Here you will find calculated values of the outward shift of the neighbours, defect formation energy and density of states near the Fermi level for 15 point defects in crystals that contain nitrogen. The calculations were done with PBEsol in VASP.

| crystal | crystal structure | defect | mean outward shift of neighbours (Å) | defect formation energy (eV) | DOS within 0.4 eV of the Fermi level (states/eV per atom) |
|---|---|---|---|---|---|
| Ga6PN5 | P3m1 | N vacancy (site 1 of 5), cell of 35 atoms | -0.076 | 3.73 | 0.118 |
| YSc2N3 | P-3m1 | Sc-on-Y antisite, cell of 24 atoms | -0.058 | -0.43 | 0.040 |
| TaWMo2N4 | P2/m | W-on-Mo antisite (site 1 of 2), cell of 32 atoms | -0.012 | 0.49 | 0.419 |
| ZrHfN2 | I4_1/amd | Zr vacancy, cell of 31 atoms | 0.051 | 3.02 | 0.259 |
| ZrHfTiN3 | P3m1 | Zr-on-Ti antisite, +1.5% biaxial strain in the (0001) plane, cell of 24 atoms | 0.052 | -0.07 | 0.333 |
| Ti2NbMoN4 | P3m1 | N vacancy (next to 3 Nb and 3 Ti), cell of 31 atoms | 0.052 | 3.68 | 0.520 |
| ZrTiN2 | P4/mmm | Zr-on-Ti antisite, cell of 32 atoms | 0.052 | -0.25 | 0.379 |
| Zr2HfTiN4 | I4/mmm | N vacancy (next to 2 Hf, 2 Ti and 2 Zr), cell of 31 atoms | 0.054 | 3.29 | 0.382 |
| TaWMoN3 | P3m1 | W vacancy, cell of 23 atoms | 0.055 | -0.78 | 0.270 |
| TaNb5C2N4 | Cm | Nb vacancy (site 5 of 5), cell of 23 atoms | 0.069 | 3.69 | 0.345 |
| Ti2CN | R-3m | N vacancy, cell of 27 atoms | 0.080 | 2.69 | 0.292 |
| ZrHfCN | P4/mmm | N vacancy, cell of 31 atoms | 0.085 | 3.79 | 0.231 |
| La4B2N5 | C2/m | B vacancy, cell of 32 atoms | 0.278 | 3.45 | 0.134 |
| Al3Ga3PN5 | P3m1 | P-on-N antisite (site 1 of 5), cell of 36 atoms | 0.328 | 2.76 | 0.105 |
| Ga2AsN | P3m1 | Ga vacancy (3-fold site), cell of 35 atoms | 0.475 | 0.90 | 0.153 |

The N vacancy in Ti2NbMoN4 has the highest density of states near the Fermi level in this set, 0.520 states/eV per atom, while the Sc-on-Y antisite in YSc2N3 has the lowest, 0.040 states/eV per atom. Knowing the density of states near the Fermi level of a crystal in this set does not tell you much about its outward shift of the neighbours. For the 3 crystals in the table that contain gallium, the density of states near the Fermi level averages 0.125 states/eV per atom, while the remaining crystals average 0.300 states/eV per atom. All defects are treated as neutral. Their energies refer to atoms exchanged with the pure elements.